Computed volume per atom and density across crystals of three elements

Calculations with PBE, carried out in VASP 6.6.1, give the volume per atom and density of the 6 crystals of three elements listed below. Unlike the other columns, the mean atomic mass is not calculated but follows directly from the formula.

| crystal | mean atomic mass (u) | volume per atom (Å³) | density (g/cm³) |
|---|---|---|---|
| Mg4Ge3N (P-6m2) | 41.1 | 17.19 | 3.97 |
| HfWSi3 (R-3m) | 89.3 | 18.98 | 7.81 |
| Mg6ZrN (P3m1) | 31.4 | 20.45 | 2.55 |
| BaLi2S2 (P-3m1) | 43.1 | 23.07 | 3.10 |
| BaCd3Sn2 (P6/mmm) | 118.7 | 29.86 | 6.60 |
| La3MgTe2 (P6/mmm) | 116.0 | 54.49 | 3.54 |

At one end of the range lies La3MgTe2, with a volume per atom of 54.49 Å³. At the other lies Mg4Ge3N, with 17.19 Å³. In most cases, a crystal with a larger volume per atom also has a higher mean atomic mass. For Mg6ZrN and Mg4Ge3N the tendency does not hold. With 20.45 Å³, the volume per atom of Mg6ZrN is larger than the 17.19 Å³ of Mg4Ge3N, yet its mean atomic mass, 31.4 u, is lower than 41.1 u.